Computed Poisson's ratio and volume per atom of crystals that contain silicon

Calculations with PET-OMat-S in UPET 0.3.1 were carried out for 9 crystals that contain silicon. The table lists the resulting Poisson's ratio and volume per atom.

| crystal | structure | Poisson's ratio | volume per atom (Å³) |
|---|---|---|---|
| Pd3Ru2Si10 | I4/mmm | 0.459 | 15.81 |
| Cr5AlSi4 | P4/mmm | 0.378 | 12.46 |
| NbCoSi2 | P4/mmm | 0.371 | 13.38 |
| ZrCrSiC | R3m | 0.369 | 13.56 |
| TaNi2PtSi4 | Pm | 0.365 | 14.34 |
| ZrNbSiGe | Pmm2 | 0.361 | 17.74 |
| Co3SiGe | P3m1 | 0.348 | 12.45 |
| Ti2NbMoSi8 | Pmm2 | 0.298 | 14.48 |
| Si3GeO8 | C2 | -0.120 | 15.32 |

The upper end of the volume per atom range was 17.74 Å³, for ZrNbSiGe. The lower end was 12.45 Å³, for Co3SiGe. Across these crystals, the volume per atom gave no useful indication of the Poisson's ratio.